**Calculated minimum direct gap, formation energy and mean nearest-neighbour distance for crystals of space group R3m**

Below are the calculated minimum direct gap, formation energy and mean nearest-neighbour distance of 11 crystals of space group R3m. The calculations used PBEsol as implemented in GPAW. The mean atomic mass is not a result of the calculations, but follows directly from the chemical formula.

```
crystal   minimum direct gap (eV)  mean atomic mass (u)  formation energy (eV/atom)  mean nearest-neighbour distance (Å)
Si3Ge7                       0.32                  59.3                       0.016                               2.4167
ZnHgS2                       0.39                  82.5                      -0.489                               2.3754
Tl3AsSe3                     0.23                 132.1                      -0.251                               2.7119
Mg2SbCl                      0.66                  51.5                      -0.675                               2.6296
MgPbSe2                      1.57                  97.4                      -0.708                               2.6581
KPCO                         3.55                  24.5                      -0.577                               1.7287
ScBiO3                       3.33                  60.4                      -2.394                               2.0461
HfSi2N4                      2.33                  41.5                      -1.035                               1.8710
Sc2CS                        0.70                  33.5                      -0.861                               2.1987
MgCdTeS                      0.57                  74.1                      -0.729                               2.5451
LiAuI2                       0.58                 114.4                      -0.702                               2.7525
```

- In most pairs of crystals, the one with the higher formation energy has the smaller minimum direct gap.
- The comparison of KPCO with Sc2CS runs against the tendency: the formation energy of KPCO is higher (-0.577 eV/atom against -0.861 eV/atom), whereas its minimum direct gap is larger (3.55 eV against 0.70 eV).
- In minimum direct gap, the table spans from Tl3AsSe3, at 0.23 eV, up to KPCO, at 3.55 eV.